### Crystals of space group R-3m that contain germanium: calculated formation energy, elastic constant C44 and maximum zone-centre phonon frequency without LO shift

The formation energy, elastic constant C44 and maximum zone-centre phonon frequency without LO shift shown in the table for 9 crystals of space group R-3m that contain germanium are not measured but computed, using SevenNet-l3i5 as implemented in SevenNet.

```json
[
  {"crystal": "ZrGeN2", "formation energy (eV/atom)": -0.4142, "C44 (GPa)": 4.5, "max. phonon at Γ, no LO shift (cm⁻¹)": 476.50},
  {"crystal": "CoPdSi2Ge2", "formation energy (eV/atom)": -0.2821, "C44 (GPa)": 15.4, "max. phonon at Γ, no LO shift (cm⁻¹)": 268.97},
  {"crystal": "CoNiGe4", "formation energy (eV/atom)": -0.2034, "C44 (GPa)": 18.1, "max. phonon at Γ, no LO shift (cm⁻¹)": 236.73},
  {"crystal": "Rh3Ge2Se2", "formation energy (eV/atom)": -0.2764, "C44 (GPa)": 27.0, "max. phonon at Γ, no LO shift (cm⁻¹)": 277.72},
  {"crystal": "GeSnS2", "formation energy (eV/atom)": -0.3009, "C44 (GPa)": 43.9, "max. phonon at Γ, no LO shift (cm⁻¹)": 248.49},
  {"crystal": "MgGeO2", "formation energy (eV/atom)": -1.5927, "C44 (GPa)": 54.3, "max. phonon at Γ, no LO shift (cm⁻¹)": 506.14},
  {"crystal": "ZrGe5N8", "formation energy (eV/atom)": -0.1346, "C44 (GPa)": 109.5, "max. phonon at Γ, no LO shift (cm⁻¹)": 775.81},
  {"crystal": "Zr4GeO10", "formation energy (eV/atom)": -2.8098, "C44 (GPa)": 139.9, "max. phonon at Γ, no LO shift (cm⁻¹)": 599.28},
  {"crystal": "HfGeO4", "formation energy (eV/atom)": -2.1976, "C44 (GPa)": 167.6, "max. phonon at Γ, no LO shift (cm⁻¹)": 565.18}
]
```

The table suggests that the maximum zone-centre phonon frequency without LO shift follows the elastic constant C44 in the same direction, so that a higher elastic constant C44 generally goes along with a higher maximum zone-centre phonon frequency without LO shift. GeSnS2 and ZrGeN2 run against this tendency. GeSnS2 has the higher elastic constant C44 (43.9 GPa against 4.5 GPa), while its maximum zone-centre phonon frequency without LO shift of 248.49 cm⁻¹ is lower than the 476.50 cm⁻¹ of ZrGeN2. The two ends of the table in elastic constant C44 are HfGeO4, with 167.6 GPa, and ZrGeN2, with 4.5 GPa, the former having the highest elastic constant C44 and the latter the lowest elastic constant C44. If we separate out the 3 crystals that contain oxygen, their mean elastic constant C44 is 120.6 GPa, while the others average 36.4 GPa.